Computed values of the maximum zone-centre phonon frequency without LO shift, band gap, minimum optical phonon frequency and density are given for 7 crystals of space group R3m that contain sulfur. We used PBE+D3(BJ) within the unnamed code.

| crystal | max. phonon at Γ, no LO shift (cm⁻¹) | band gap (eV) | min. optical phonon at Γ (cm⁻¹) | density (g/cm³) |
|---|---|---|---|---|
| ZnSiCS | 877.1 | 0.000 | 114.4 | 3.704 |
| BiSbS3 | 274.0 | 0.398 | 49.1 | 5.771 |
| GaSbTe2S | 228.6 | 0.000 | 30.6 | 6.043 |
| MoTeS | 410.4 | 0.358 | 162.1 | 6.942 |
| Bi4Te3S3 | 234.8 | 0.300 | 19.5 | 7.481 |
| W4SeS7 | 426.7 | 0.901 | 126.0 | 8.117 |
| ReSeS | 355.7 | 0.000 | 159.3 | 9.220 |

We find no clear trend between the maximum zone-centre phonon frequency without LO shift and the band gap.